### Crystals that contain magnesium: mean nearest-neighbour distance, bulk modulus and Debye temperature

Each row of the table is one of 9 crystals that contain magnesium, and the columns give the mean nearest-neighbour distance, bulk modulus and Debye temperature. These numbers were not measured but calculated, with PET-OMAD-S in UPET.

```
crystal         structure  mean nearest-neighbour distance (Å)  bulk modulus (GPa)  elastic Debye temperature (K)
Mg2BeCd2Te5           R3m                                 2.68                39.8                            178
MgHgTeSe              R3m                                 2.68                40.6                            144
MgSn2PbTe4           Imma                                 3.08                42.7                            196
Mg4TeSe2S            Amm2                                 2.54                43.6                            215
MgZnBeTe3            P3m1                                 2.56                45.4                            223
LiMgAs       half-Heusler                                 2.66                51.4                            411
Mg3HgS4             P-4m2                                 2.46                56.5                            253
Mg6SiTe2C           Fm-3m                                 2.45                58.1                            338
MgGeN2               P3m1                                 1.88               136.2                            563
```

There is a tendency in the table: where the Debye temperature is higher, the bulk modulus is usually higher as well. It is a tendency, not a strict law, so some crystals may not follow it. Mg2BeCd2Te5 does not follow this pattern. Its Debye temperature of 178 K is higher than the 144 K of MgHgTeSe, yet its bulk modulus, 39.8 GPa, is lower than that of MgHgTeSe (40.6 GPa). On average, the bulk modulus is 45.0 GPa for the 6 crystals that contain tellurium and 81.4 GPa for all the others.